## Table of transverse speed of sound and bulk modulus for crystals of four elements

This table covers 9 crystals of four elements. For each crystal it gives transverse speed of sound and bulk modulus, as calculated with LDA in GPAW.

\begin{tabular}{lrrr}
\hline
crystal & structure & transverse speed of sound (km/s) & bulk modulus (GPa) \\
\hline
BaW2PbO8 & I-4 & 1.802 & 78.2 \\
BaCaPt3O8 & R3m & 2.158 & 129.5 \\
Al2InAs2P & I-4m2 & 2.991 & 75.1 \\
AlGa2AsP2 & I-4m2 & 3.453 & 86.2 \\
GaB2SbAs2 & P3m1 & 3.586 & 102.8 \\
YAlIn2N4 & P2/m & 3.912 & 186.3 \\
InBPN & P3m1 & 3.925 & 145.6 \\
BaTaNO2 & P4/mmm & 3.936 & 216.4 \\
Ba2NbAlO6 & Fm-3m & 4.114 & 187.2 \\
\hline
\end{tabular}

At 4.114 km/s, Ba2NbAlO6 has the highest transverse speed of sound in the table. At the other end stands BaW2PbO8, with 1.802 km/s. Where the bulk modulus is higher, the transverse speed of sound is usually higher too. One exception is BaCaPt3O8. Its bulk modulus of 129.5 GPa exceeds the 86.2 GPa of AlGa2AsP2. Its transverse speed of sound, 2.158 km/s, is nevertheless lower than the 3.453 km/s of AlGa2AsP2. Crystals that contain nitrogen number 3. Their transverse speed of sound averages 3.924 km/s. The rest average 3.017 km/s.